The table lists the volume per atom, density of states near the Fermi level, maximum zone-centre phonon frequency without LO shift and minimum optical phonon frequency of 12 crystals of two elements. All values were calculated with LDA in CP2K 2026.2.

| crystal | structure | volume per atom (Å³) | DOS within 0.2 eV of the Fermi level (states/eV per atom) | max. phonon at Γ, no LO shift (cm⁻¹) | min. optical phonon at Γ (cm⁻¹) |
|---|---|---|---|---|---|
| TiSi | P4/nmm | 14.470 | 1.0 | 305.7 | -87 |
| CoSe | NiAs type | 13.727 | 0.9 | 253.9 | 110 |
| CuO2 | R-3m | 9.430 | 0.8 | 503.0 | 273 |
| CoSb | NiAs type | 16.101 | 0.6 | 274.5 | 157 |
| GeSn | I-4m2 | 22.055 | 0.4 | 152.9 | 62 |
| GaSe | P6_3/mmc | 23.703 | 0.4 | 312.6 | 12 |
| In2Cu | antifluorite | 19.919 | 0.3 | 164.0 | 128 |
| CuN2 | fluorite | 8.712 | 0.3 | 363.1 | 360 |
| NiSn | Pnma | 15.781 | 0.3 | 227.4 | 79 |
| Ga2Se3 | R-3m | 20.476 | 0.2 | 239.2 | -90 |
| YB6 | Pm-3m | 9.392 | 0.1 | 1388.9 | 110 |
| Si3Pb | R3m | 23.280 | 0.1 | 466.8 | 69 |

CuO2 and YB6 have nearly the same volume per atom, 9.430 Å³ and 9.392 Å³. Their densities of states near the Fermi level differ clearly, at 0.8 states/eV per atom and 0.1 states/eV per atom. The table shows no clear relation between the volume per atom and the density of states near the Fermi level. A negative value in the phonon table marks an imaginary frequency. Its presence means that this form of the structure is not stable.